**Effective electron mass, minimum direct gap and effective hole mass, computed for single layers that contain sulfur**

We calculated effective electron mass, minimum direct gap and effective hole mass for 9 single layers that contain sulfur with GLLB-SC, using GPAW, and put the results in the table below. For the structures, we started from ones relaxed with r2SCAN.

```
crystal    electron mass (mₑ)  minimum direct gap (eV)  hole mass (mₑ)
Al4TeSeS2                0.49                    2.625            0.26
Ga2SeS                   0.37                    3.688            3.10
In2SeS                   0.24                    2.950            4.04
GaSnSbS4                 0.64                    1.220            0.43
In4TeSe2S                0.22                    2.312            0.28
Hf2SeS3                  0.45                    2.037            0.27
Al4TeSe2S                0.50                    2.770            0.27
GaInS2                   0.24                    3.312            3.75
Ga4TeSe2S                0.23                    2.408            0.23
```

The largest effective electron mass in the table belongs to GaSnSbS4, at 0.64 mₑ, and the smallest to In4TeSe2S, at 0.22 mₑ. There's no obvious trend connecting effective electron mass with minimum direct gap in these data. Take the 3 crystals that contain indium: mean effective electron mass 0.23 mₑ. The others: mean effective electron mass 0.45 mₑ.